The data set covers 14 crystals of space group Pm that contain lead. For each of them it gives the volume per atom, density, Debye temperature and lattice parameter b, calculated with PET-OMAD-S using UPET.

| crystal | volume per atom (Å³) | density (g/cm³) | elastic Debye temperature (K) | b (Å) |
|---|---|---|---|---|
| Pb6Te2Se3S | 29.554 | 8.28 | 179 | 4.365 |
| Hg2Pb6Se5S3 | 27.060 | 8.19 | 156 | 4.280 |
| Cd2Pb6Se5S3 | 25.769 | 7.89 | 184 | 4.162 |
| Sn2Pb6TeSe7 | 28.545 | 7.86 | 183 | 4.317 |
| Cd2Pb2TeSe2S | 25.983 | 7.64 | 156 | 4.157 |
| Zn2Pb6Se5S3 | 26.441 | 7.32 | 180 | 4.110 |
| Ge5Pb3 | 28.241 | 7.24 | 151 | 4.011 |
| Zn2Pb2Te3S | 29.072 | 6.85 | 170 | 4.197 |
| SiSnPbC | 22.231 | 6.83 | 255 | 3.920 |
| GeSn2Pb | 33.151 | 6.48 | 162 | 4.527 |
| Zn3PbTeSe2S | 26.114 | 5.73 | 197 | 3.983 |
| Si4Ge6SnPb | 23.836 | 5.07 | 295 | 4.071 |
| Si5PbN8 | 11.389 | 4.79 | 649 | 3.002 |
| Si7Pb | 21.967 | 3.82 | 390 | 3.931 |

Across the table, a lower Debye temperature is mostly found in crystals whose volume per atom is larger. Against this tendency, Sn2Pb6TeSe7 has a larger volume per atom than Cd2Pb2TeSe2S (28.545 Å³ against 25.983 Å³) but a higher Debye temperature (183 K against 156 K). Likewise, Pb6Te2Se3S has a larger volume per atom than Hg2Pb6Se5S3 (29.554 Å³ and 27.060 Å³, respectively), while its Debye temperature is higher than that of Hg2Pb6Se5S3 (179 K against 156 K). Down the group, the Debye temperature changes direction along the way: Zn2Pb6Se5S3 180 K, Cd2Pb6Se5S3 184 K, Hg2Pb6Se5S3 156 K.